The elastic constant C13, volume per atom and elastic constant C33 of crystals that contain sodium

Using CHGNet 0.3.0 in the chgnet package, we calculated the elastic constant C13, volume per atom and elastic constant C33 of 7 crystals that contain sodium, and the results are collected in the table below.

\begin{tabular}{lrrrr}
\hline
crystal & structure & C13 (GPa) & volume per atom (Å³) & C33 (GPa) \\
\hline
Na2VOsO6 & R-3 & 82.83 & 10.99 & 195 \\
Na2TaOsO6 & R-3 & 83.17 & 11.85 & 174 \\
Na3P & P6\_3/mmc & 15.37 & 23.60 & 49 \\
NaSbO3 & R-3 & 29.22 & 13.57 & 77 \\
NaCrS2 & P-3m1 & 24.61 & 18.15 & 59 \\
Na3As & P6\_3/mmc & 7.07 & 25.63 & 38 \\
Na3Sb & P6\_3/mmc & 3.05 & 30.37 & 22 \\
\hline
\end{tabular}

Without exception, the sequence by volume per atom runs the other way round from the sequence by elastic constant C33. Where only one element changes, going down a group of the periodic table, the volume per atom climbs each time (Na3P 23.60 Å³, Na3As 25.63 Å³, Na3Sb 30.37 Å³). No crystal in the table has a volume per atom above that of Na3Sb, which comes to 30.37 Å³, and none falls below that of Na2VOsO6, at 10.99 Å³.